For 11 crystals that contain zinc I ran LDA calculations in SIESTA 5.4.2. The table shows the resulting band gap and volume per atom. I didn't compute the mean atomic mass. It is simply worked out from the formula.

```
crystal,band gap (eV),mean atomic mass (u),volume per atom (Å³)
ZrZn4Sb2P2 (P4/mmm),0.00,73.1,20.43
Zn2CdS3 (P3m1),1.61,56.6,20.16
Zn3CdTe2S2 (P3m1),0.00,78.5,24.44
Zn5CdTe3S3 (P3m1),0.00,76.5,24.12
Zn3Pd (P-6m2),0.00,75.6,13.36
ZnCdC2N4 (R-3m),2.05,32.2,11.41
ZnSnN2 (P3m1),0.00,53.0,13.27
MgZnBr4 (C2/m),3.48,68.2,24.60
Zn5Te4Se (Cm),1.14,91.6,26.63
Mg2Zn3Cd3O8 (P3m1),0.32,44.4,13.00
ZnSnAs2 (I-42d),0.00,83.5,24.56
```

As a rough trend, the entries with a higher mean atomic mass also have a larger volume per atom. It doesn't hold for every pair. For Zn5CdTe3S3 I get a mean atomic mass of 76.5 u and a volume per atom of 24.12 Å³, for MgZnBr4 a mean atomic mass of 68.2 u and a volume per atom of 24.60 Å³, so Zn5CdTe3S3 has the higher mean atomic mass but its volume per atom is smaller. The volume per atom ranges from 11.41 Å³ for ZnCdC2N4 up to 26.63 Å³ for Zn5Te4Se. With a mean atomic mass of 76.5 u for Zn5CdTe3S3 and 75.6 u for Zn3Pd, the two are close, yet the volume per atom comes out at 24.12 Å³ and 13.36 Å³. Averaged over the 3 crystals that contain tellurium, the volume per atom is 25.06 Å³. For the rest it is 17.60 Å³.

Because LDA usually underestimates volumes slightly, the densities here are likely a little high.